We calculated the substitution energy and change in volume per atom of 12 bismuth-doped crystals that contain selenium with PET-OMat-S+D3(BJ), using UPET 0.3.1. The values are collected below.

| crystal | crystal structure | defect | substitution energy (eV) | change in volume (%) |
|---|---|---|---|---|
| Sb2TeSe2 | R-3m | Bi-doped, cell of 35 atoms | 1.1 | −1.1 |
| W2TeSe3 | P3m1 | Bi-doped, cell of 24 atoms | 1.1 | 0.4 |
| Ga4SnSb2Se | I-42m | Bi-doped, cell of 40 atoms | 0.4 | 0.6 |
| Se | P3_121 | Bi-doped, −2.25% biaxial strain in the (0001) plane, cell of 27 atoms | −0.1 | 0.9 |
| PtSnSe2S2 | P3m1 | Bi-doped, cell of 36 atoms | 0.8 | 1.3 |
| MoSe2 | P6_3/mmc | Bi-doped, +3% biaxial strain in the (0001) plane, cell of 24 atoms | 4.2 | 1.4 |
| WSe2 | P6_3/mmc | Bi-doped, +2.4% biaxial strain in the (0001) plane, cell of 24 atoms | 1.9 | 1.7 |
| CdSe | rock salt | Bi-doped, cell of 32 atoms | 2.2 | 2.0 |
| Zn2SeS | R3m | Bi-doped, cell of 32 atoms | 3.6 | 3.2 |
| Hf2Sn2Se5S3 | Pm | Bi-doped, cell of 24 atoms | 1.2 | 4.2 |
| WMoSe4 | P-6m2 | Bi-doped, cell of 24 atoms | 4.7 | 4.6 |
| WMo3Se6S2 | Cm | Bi-doped, cell of 24 atoms | 5.1 | 4.9 |

The substitution energy and the change in volume per atom tend to rise together: where the substitution energy is higher, the change in volume per atom is usually larger. Compare Bi-doped MoSe2 and Bi-doped Hf2Sn2Se5S3: the substitution energy of Bi-doped MoSe2 is higher (4.2 eV against 1.2 eV), while its change in volume per atom of 1.4 % is smaller than the 4.2 % of Bi-doped Hf2Sn2Se5S3.

A further case is Bi-doped Sb2TeSe2 against Bi-doped Se: substitution energy of 1.1 eV for Bi-doped Sb2TeSe2 and −0.1 eV for Bi-doped Se, so Bi-doped Sb2TeSe2 has the higher substitution energy, whereas the change in volume per atom of Bi-doped Sb2TeSe2 is smaller (−1.1 % against 0.9 %). The largest change in volume per atom in the table belongs to Bi-doped WMo3Se6S2 (4.9 %), the smallest to Bi-doped Sb2TeSe2 (−1.1 %). Averaged over the 3 crystals that contain molybdenum, the change in volume per atom is 3.6 %. For the rest it is 1.5 %.

Energies of the neutral defects here are computed for atoms taken from or given to the pure elements.